# Calculated minimum direct gaps of crystals of space group P-43m

This table holds calculated minimum direct gaps for 19 crystals of space group P-43m. The calculations used HSE06 and were run in VASP 6.6.1. The geometries used here come from a prior PBE relaxation. Mean atomic masses are given from the formula and are not calculation results. Not all of these crystals are known to be makeable. The calculations do not settle this, and some exist only on paper.

| crystal | mean atomic mass (u) | minimum direct gap (eV) |
|---|---|---|
| Si3Sn5 | 84.7 | 0.3 |
| Si7Sn | 39.4 | 0.8 |
| Li4ZnCd3As4 | 60.8 | 0.8 |
| Si7Ge | 33.7 | 1.0 |
| ZnCd3O4 | 58.3 | 1.2 |
| B4P3N | 18.8 | 1.4 |
| ZnCd3Te4 | 114.1 | 1.5 |
| ZnCd3Se4 | 89.8 | 1.6 |
| GaAl3As4 | 56.3 | 2.0 |
| NaLi4Tl3S4 | 66.0 | 2.0 |
| Cu3AgBr4 | 77.3 | 2.1 |
| ZnCd3S4 | 66.4 | 2.3 |
| TaCu3Se4 | 85.9 | 3.0 |
| Rb3NaLi4S4 | 36.3 | 3.2 |
| LiAg3Cl4 | 59.0 | 3.4 |
| Al3InN4 | 31.5 | 3.6 |
| K3NaLi4S4 | 24.7 | 3.7 |
| Hf3SnO8 | 65.2 | 5.5 |
| Hf3SiO8 | 57.6 | 6.0 |

The minimum direct gap does not follow the mean atomic mass in any clear way in these data. For Hf3SiO8 the minimum direct gap is 6.0 eV, the largest value here. For Si3Sn5 it is 0.3 eV, the smallest value. Mean minimum direct gap: 4.2 eV for the 3 crystals that contain oxygen, 2.0 eV for the rest.